## Films that contain oxygen: electron affinity, surface energy, mean nearest-neighbour distance and minimum direct gap

For 8 films that contain oxygen I have computed the electron affinity, surface energy, mean nearest-neighbour distance and minimum direct gap with revPBE, using SIESTA. The results are collected in the table below.

| crystal | crystal structure | film | electron affinity (eV) | surface energy (J/m²) | mean nearest-neighbour distance (Å) | minimum direct gap (eV) |
|---|---|---|---|---|---|---|
| TiO2(001) | rutile | 5.9 Å | 4.01 | 0.72 | 1.80 | 2.677 |
| HfGeO4(10-10) | P6_3mc | 5.2 Å | 4.20 | 1.06 | 1.81 | 1.237 |
| Nb2O5(100) | C2/m | 6.5 Å | 3.67 | 0.58 | 1.88 | 2.693 |
| Ta2O5(010) | Pmmn | 19.7 Å | 4.12 | 0.57 | 1.92 | 1.908 |
| YTaO4(100) | I-4m2 | 4.0 Å | 2.30 | 0.50 | 1.97 | 4.729 |
| HfO2(100) | P4_2/nmc | 5.4 Å | 1.90 | 1.64 | 2.07 | 2.818 |
| In2O3(0001) | R-3c | 4.9 Å | 4.35 | 1.01 | 2.08 | 1.270 |
| NaBiO2(001) | C2/c | 4.8 Å | 2.19 | 0.23 | 2.20 | 2.263 |

By and large, minimum direct gap and electron affinity run against each other in this table. I note an exception in Nb2O5(100) and NaBiO2(001). Although Nb2O5(100) has a larger minimum direct gap (2.693 eV) than NaBiO2(001) (2.263 eV), its electron affinity of 3.67 eV is larger than the 2.19 eV found for NaBiO2(001). Of the crystals in the table, In2O3(0001) has the largest electron affinity, 4.35 eV, and HfO2(100) the smallest, 1.90 eV.